Listed below are 11 crystals that contain caesium together with their effective hole mass and basal-plane lattice thermal conductivity at 300 K. These values were obtained from r2SCAN calculations in VASP 6.6.1.

| crystal | structure | hole mass (mₑ) | basal-plane lattice thermal conductivity at 300 K (W/(m K)) |
|---|---|---|---|
| CsBe4P3 | P4/mmm | 0.332 | 12.94 |
| CsCd4P3 | P4/mmm | 0.315 | 1.57 |
| Cs2Mg2SbP | P4mm | 0.648 | 2.23 |
| CsZnAs | P-6m2 | 0.182 | 3.80 |
| CsMgSb | P4/nmm | 0.547 | 2.89 |
| CsLaSe2 | R-3m | 0.687 | 2.44 |
| CsMg4P3 | P4/mmm | 1.177 | 4.69 |
| CsZnSb | P-6m2 | 0.135 | 2.91 |
| CsYSe2 | R-3m | 0.495 | 3.18 |
| CsZnP | P-6m2 | 0.260 | 5.40 |
| CsScSe2 | R-3m | 0.429 | 3.18 |

Within this set of crystals, the basal-plane lattice thermal conductivity at 300 K shows no evident dependence on the effective hole mass. At 12.94 W/(m K), the basal-plane lattice thermal conductivity at 300 K of CsBe4P3 is the highest in this set. That of CsCd4P3, at 1.57 W/(m K), is the lowest.